What follows is a table of change in volume per atom, maximum atomic spin moment and distance to the site's neighbours for 10 point defects in crystals that contain oxygen, computed with the unnamed code at the r2SCAN+D3(BJ) level.

```
crystal,crystal structure,defect,change in volume (%),max. spin moment of an atom (μB),mean distance to neighbours (Å)
SrRu2O6,P-31m,"Cl-doped, cell of 27 atoms",4.76,1.58,2.4350
Al4Bi2O9,Pbam,"P-doped, cell of 30 atoms",4.33,0.44,2.4287
MgGeO3,R-3,"Au-doped, cell of 40 atoms",2.68,0.50,2.2680
ZrO2,Pca2_1,"Ag-doped, cell of 24 atoms",-0.05,0.43,2.2354
ZnO,wurtzite,"Au-doped, cell of 36 atoms",1.52,0.28,2.2348
AlGa3O6,R3,"Hg-doped, cell of 40 atoms",2.65,0.18,2.2270
SnO2,rutile,6.25% Na,1.55,0.48,2.2013
ScGaCu2O4,P-3m1,"Zn-doped, cell of 32 atoms",0.82,0.12,2.1124
Li2O,antifluorite,"H-doped, cell of 48 atoms",2.07,0.03,2.0781
V2O5,Pmmn,"Ru-doped, cell of 28 atoms",0.20,0.41,1.8832
```

Of all entries, Cl-doped SrRu2O6 has the largest maximum atomic spin moment, at 1.58 μB, while H-doped Li2O has the smallest maximum atomic spin moment, at 0.03 μB. Across the table, crystals with a larger distance to the site's neighbours tend to have a larger maximum atomic spin moment as well, although the trend is not strict. One departure from this trend is Ag-doped ZrO2: its distance to the site's neighbours of 2.2354 Å is larger than that of SnO2 with 6.25% Na (2.2013 Å), yet its maximum atomic spin moment, 0.43 μB, is smaller than the 0.48 μB of SnO2 with 6.25% Na. Although the distance to the site's neighbours of Cl-doped SrRu2O6 is close to that of P-doped Al4Bi2O9, at 2.4350 Å compared with 2.4287 Å, the two crystals have clearly different maximum atomic spin moments, 1.58 μB for Cl-doped SrRu2O6 and 0.44 μB for P-doped Al4Bi2O9.